**Density and volume per atom of elemental crystals: calculated values**

We calculated the density and volume per atom of 9 elemental crystals with revPBE, using VASP, and collected the results in the table below.

```
crystal  structure  density (g/cm³)  volume per atom (Å³)
Ca        P6_3/mmc             1.51                 44.07
Al           Pm-3n             2.61                 17.14
Te            R-3m             6.33                 33.49
Hg         diamond             7.64                 43.57
Lu             fcc             9.59                 30.29
Ag            C2/c             9.71                 18.45
Rh           Pm-3m            10.31                 16.58
W            Pm-3m            16.43                 18.58
Pt        P6_3/mmc            20.40                 15.88
```

- The data showed a general tendency for the density to be lower where the volume per atom was larger.
- One deviation concerned Lu and Al. Although Lu had the larger volume per atom, with 30.29 Å³ against 17.14 Å³, its density (9.59 g/cm³) was higher than that of Al (2.61 g/cm³).
- The comparison of Lu and Al showed that the larger volume per atom of Lu was outweighed by its heavier atoms. Its mean atomic mass was 174.97 u, against 26.98 u, and since density is mean atomic mass divided by volume per atom, Lu was the denser of the two.
- Among these crystals, the volume per atom was largest for Ca, with 44.07 Å³, and smallest for Pt, with 15.88 Å³.